# Minimum optical phonon frequency, bulk modulus and elastic constant C44 of crystals of two elements

This table records the calculated minimum optical phonon frequency, bulk modulus and elastic constant C44 for 8 crystals of two elements. All calculations were done with WC in SIESTA 5.4.2.

```
crystal,min. optical phonon at Γ (cm⁻¹),bulk modulus (GPa),C44 (GPa)
Ni3Ru (Cu3Au type),175.3,255,145.0
Si3Bi4 (P-43m),37.9,42,21.0
Li2Lu (cubic Laves),86.2,29,14.3
Ag3Sn (Cu3Au type),96.2,102,36.7
NiAu3 (Cu3Au type),101.6,196,58.5
HfO2 (rutile),94.0,232,105.0
BaIn3 (Cu3Au type),30.3,33,23.8
Li2La (cubic Laves),63.5,21,6.1
```

The minimum optical phonon frequency and the bulk modulus mostly rose together: crystals with a higher minimum optical phonon frequency generally showed a higher bulk modulus. Comparing Li2Lu with Si3Bi4 went against the tendency: the minimum optical phonon frequency of Li2Lu was higher (86.2 cm⁻¹ against 37.9 cm⁻¹), yet its bulk modulus was lower (29 GPa against 42 GPa).